### Computed density, band gap and volume per atom of crystals that contain oxygen

This table collects calculated density, band gap and volume per atom for 11 crystals that contain oxygen. The method throughout is PBEsol, and the program is VASP. The mean atomic mass needs no calculation of this kind, since it is fixed by the formula of each crystal.

| crystal | structure | mean atomic mass (u) | density (g/cm³) | band gap (eV) | volume per atom (Å³) |
|---|---|---|---|---|---|
| SnPb3O8 | Immm | 72.36 | 8.8 | 0.00 | 13.683 |
| BaZrCuO4 | I4mm | 50.87 | 6.4 | 0.00 | 13.296 |
| BaCa2Ta3O9 | P-3m1 | 60.29 | 7.7 | 0.00 | 13.021 |
| WTeO6 | P4cc | 50.93 | 6.4 | 0.28 | 13.200 |
| HfTiGe2O8 | Immm | 41.63 | 6.6 | 1.46 | 10.439 |
| KY2AgO4 | C2/m | 48.60 | 5.4 | 2.02 | 14.826 |
| Li2ZnGeO4 | C2/m | 26.99 | 5.0 | 2.60 | 8.934 |
| Al2Ga2Bi2O9 | Pbam | 50.36 | 6.8 | 2.64 | 12.369 |
| LaCO | C2/m | 55.64 | 5.5 | 2.88 | 16.748 |
| TaBO4 | I4_1/amd | 42.63 | 8.0 | 3.55 | 8.855 |
| LaScO3 | C2/c | 46.37 | 5.9 | 3.99 | 13.121 |

The volume per atom and the mean atomic mass tend to go together here. Where the volume per atom is larger, the mean atomic mass is mostly higher as well. Compare KY2AgO4 with BaCa2Ta3O9: the volume per atom of KY2AgO4 is larger (14.826 Å³ against 13.021 Å³), while its mean atomic mass is lower (48.60 u against 60.29 u). This runs against the tendency. The largest volume per atom in the table belongs to LaCO (16.748 Å³). The smallest volume per atom belongs to TaBO4 (8.855 Å³).